**Computed shear modulus and lattice parameter a of crystals with the bcc structure**

Below are rev-vdW-DF2 values of shear modulus and lattice parameter a for 7 crystals with the bcc structure, obtained with CP2K 2026.2.

| crystal | shear modulus (GPa) | a (Å) |
|---|---|---|
| Rb | 0.98 | 5.582 |
| Tl | 7.07 | 3.937 |
| Li | 5.13 | 3.468 |
| Nb | 25.75 | 3.303 |
| Ta | 65.59 | 3.301 |
| W | 154.58 | 3.170 |
| Mo | 118.97 | 3.157 |

Crystals with a larger lattice parameter a mostly have a lower shear modulus. Tl and Li run against this trend. The lattice parameter a of Tl is larger (3.937 Å against 3.468 Å), but its shear modulus is higher (7.07 GPa against 5.13 GPa). The lattice parameter a is largest for Rb, at 5.582 Å, and smallest for Mo, at 3.157 Å.